This table contains calculated volumes per atom for 11 crystals of space group P6/mmm. Method: PBEsol. Program: GPAW 26.7.0. Mean atomic mass: obtained from the formula, not computed.

| crystal | volume per atom (Å³) | mean atomic mass (u) |
|---|---|---|
| LaCo3Si2 | 14.07 | 62.0 |
| SrGa2 | 25.32 | 75.7 |
| SrHfRu6Si4 | 15.72 | 82.1 |
| Sc2Ta2Al3 | 17.82 | 76.1 |
| WO3 | 14.99 | 58.0 |
| Ta | 18.04 | 180.9 |
| HfCo6Si6 | 11.74 | 53.9 |
| Zr | 22.11 | 91.2 |
| CdRe3Ge2 | 17.68 | 136.0 |
| YPt4B | 15.85 | 146.7 |
| AlB2 | 8.49 | 16.2 |

Crystals with a larger volume per atom tend to have a higher mean atomic mass. The tendency does not hold in every case. Compare SrGa2 and YPt4B: the former has the larger volume per atom (25.32 Å³ against 15.85 Å³), but its mean atomic mass is lower (75.7 u against 146.7 u). For Sc2Ta2Al3 and Ta, the volume per atom is 17.82 Å³ and 18.04 Å³ respectively, nearly the same, whereas the mean atomic mass is 76.1 u and 180.9 u.